Table of maximum zone-centre phonon frequency without LO shift, effective electron mass and minimum optical phonon frequency for crystals that contain sulfur

I ran optB88-vdW calculations in SIESTA 5.4.2 for 11 crystals that contain sulfur, and the table collects the resulting maximum zone-centre phonon frequency without LO shift, effective electron mass and minimum optical phonon frequency.

| crystal | max. phonon at Γ, no LO shift (cm⁻¹) | electron mass (mₑ) | min. optical phonon at Γ (cm⁻¹) |
|---|---|---|---|
| Li3PS4 (I-42m) | 507 | 1.026 | 93 |
| Li5AgSO2 (P4/mmm) | 585 | 0.960 | 103 |
| PtSnS4 (P2/m) | 323 | 0.499 | 99 |
| Al2SeS (R3m) | 470 | 0.483 | 73 |
| PtSnS4 (C2/m) | 318 | 0.421 | 94 |
| Ge2SeS (Pmn2_1) | 287 | 0.307 | 28 |
| Mg3Se2S (I-4m2) | 360 | 0.215 | 74 |
| Mg5TeSe2S2 (I-4m2) | 355 | 0.212 | 49 |
| GaInS2 (P-6m2) | 332 | 0.139 | 28 |
| Ga3InSe2S2 (P3m1) | 317 | 0.111 | 16 |
| Cd3Se2S (I-4m2) | 255 | 0.068 | 38 |

If you compare minimum optical phonon frequencies and effective electron masses, the crystals with the higher minimum optical phonon frequencies mostly also have the larger effective electron masses. An example that does not fit is PtSnS4 (P2/m) against Li3PS4: 99 cm⁻¹ against 93 cm⁻¹ in minimum optical phonon frequency, but 0.499 mₑ against 1.026 mₑ in effective electron mass, so the effective electron mass of PtSnS4 (P2/m) is smaller. Compare Li3PS4 with PtSnS4 (C2/m): the minimum optical phonon frequency is 93 cm⁻¹ versus 94 cm⁻¹, nearly equal, but the effective electron mass is 1.026 mₑ versus 0.421 mₑ. One caveat: whether all of these crystals can be made is not something this kind of calculation answers, and some exist only on paper.